**Calculated refractive index, volume per atom and band gap of crystals that contain oxygen**

Calculations with r2SCAN+D3(BJ)-ATM in the unnamed code gave the refractive index, volume per atom and band gap shown here. The table contains 16 crystals that contain oxygen. Some crystals in this list exist only on paper. The calculations do not show whether they can be made.

| crystal | long-wavelength refractive index | volume per atom (Å³) | band gap (eV) |
|---|---|---|---|
| LaAlO3 (R-3c) | 2.10 | 10.83 | 4.38 |
| Ba2TiSnO6 (Fm-3m) | 2.20 | 13.32 | 3.44 |
| AlAgO2 (P6_3/mmc) | 2.31 | 10.93 | 1.92 |
| BaTiO3 (R3m) | 2.31 | 12.90 | 2.80 |
| SnO2 (P3_221) | 1.90 | 16.05 | 2.32 |
| SrTiO3 (cubic perovskite) | 2.37 | 11.85 | 2.28 |
| TiO2 (I4_1/amd) | 2.45 | 11.33 | 2.52 |
| BaTiO3 (Amm2) | 2.32 | 12.89 | 2.61 |
| ScAlO3 (R-3c) | 2.06 | 9.35 | 4.52 |
| Si2SnO6 (C2) | 1.64 | 13.73 | 4.11 |
| TiSnO4 (I4_1md) | 2.31 | 11.21 | 2.21 |
| Ba2NbGaO6 (P4/mmm) | 2.23 | 13.19 | 0.98 |
| BaZrO3 (cubic perovskite) | 2.12 | 14.78 | 3.75 |
| Ba2ZrTiO6 (Fm-3m) | 2.26 | 13.65 | 2.83 |
| SiO2 (P3_221) | 1.55 | 12.39 | 6.67 |
| TiO2 (rutile) | 2.64 | 10.35 | 2.23 |

As a rule, a higher refractive index comes with a smaller band gap. The trend is clear but not strict. Against the trend, the band gap of TiO2 (I4_1/amd) is larger than that of Ba2NbGaO6, at 2.52 eV against 0.98 eV. This holds although the refractive index of TiO2 (I4_1/amd) is higher, at 2.45 against 2.23. The mean refractive index is 2.36 for the 8 crystals that contain titanium. It is 1.99 for the remaining crystals.